The minimum direct gaps of crystals that contain bismuth

I ran HSE06 calculations in the unnamed plane-wave code for 18 crystals that contain bismuth, and the table gives the minimum direct gaps that came out of them. For the structures themselves I relied on a prior relaxation with PBEsol. I did not calculate the mean atomic mass. It comes directly from the chemical formula.

```
crystal             mean atomic mass (u)  minimum direct gap (eV)
SrBiClO2 (Cmcm)                       73                      4.7
Tl2BiSbTe4 (C2/m)                    156                      0.4
AuBiS2 (P-6m2)                       118                      2.4
ScAl2BiO6 (I-42m)                     40                      3.8
TaPb2BiO6 (Pmm2)                      90                      2.6
Cs2InBiBr6 (Fm-3m)                   107                      0.7
ScAl2BiO6 (R3)                        40                      4.2
Al2BiSb (R3m)                         96                      1.1
SrBiBrO2 (Cmcm)                       82                      4.6
Ba2TaBiO6 (C2/m)                      76                      3.5
TlBiS2 (P6_3/mmc)                    119                      0.9
Ba2TaBiO6 (Pmm2)                      76                      3.3
Cs2CuBiCl6 (Fm-3m)                    75                      3.1
SrBiIO2 (Cmcm)                        91                      4.3
LuBi2ClO4 (P4/mmm)                    87                      2.7
Bi4Te3Se3 (Pm)                       146                      1.2
Ba8Bi4H2O (I4/mmm)                   130                      1.0
BaBiIO2 (Cmcm)                       101                      4.3
```

The largest minimum direct gap in the table belongs to SrBiClO2, at 4.7 eV, and the smallest to Tl2BiSbTe4, at 0.4 eV. On the whole, the minimum direct gap is smaller where the mean atomic mass is higher, though not in every case. SrBiIO2 and Cs2CuBiCl6 go against this: with 91 u against 75 u, SrBiIO2 has the higher mean atomic mass, while its minimum direct gap (4.3 eV) is larger than that of Cs2CuBiCl6 (3.1 eV). The mean minimum direct gap is 4.5 eV for the 3 crystals that contain strontium and 2.3 eV for all other crystals here.

Keep in mind that some of these crystals exist only on paper, and that these calculations do not show whether all of them can be made.